Point defects in crystals that contain tungsten: maximum atomic spin moment and density of states near the Fermi level

For 8 point defects in crystals that contain tungsten, the maximum atomic spin moment and density of states near the Fermi level were calculated with r2SCAN+rVV10 using VASP 6.6.1, and the results are collected in the table below. Note on method: the structures were relaxed with PBE+D3(BJ) ahead of, and independently of, the calculations reported here.

\begin{tabular}{lrrrr}
\hline
crystal & crystal structure & defect & max. spin moment of an atom (μB) & DOS within 0.4 eV of the Fermi level (states/eV per atom) \\
\hline
VWS4 & P-6m2 & Bi-doped, cell of 24 atoms & 1.12 & 0.2 \\
TiWTe2S2 & P-6m2 & 25\% Cl & 0.80 & 0.3 \\
VWTe2S2 & P-6m2 & Br-doped, cell of 24 atoms & 1.25 & 0.3 \\
NbVW2S8 & Pmm2 & V-on-W antisite (site 2 of 2), cell of 24 atoms & 1.19 & 0.3 \\
VW2MoS8 & P3m1 & 12.5\% Sb & 0.94 & 0.2 \\
VW3S8 & P-6m2 & 11.1\% Bi & 0.98 & 0.2 \\
NbWSe2S2 & P-6m2 & V-doped, cell of 24 atoms & 1.37 & 0.2 \\
VWSe2S2 & P3m1 & S-on-V antisite, cell of 24 atoms & 0.52 & 0.2 \\
\hline
\end{tabular}

At 1.37 μB, the maximum atomic spin moment of V-doped NbWSe2S2 exceeds that of every other entry, and at 0.52 μB, the maximum atomic spin moment of the S-on-V antisite in VWSe2S2 is below all the rest. No clear relationship between the density of states near the Fermi level and the maximum atomic spin moment emerges from this table.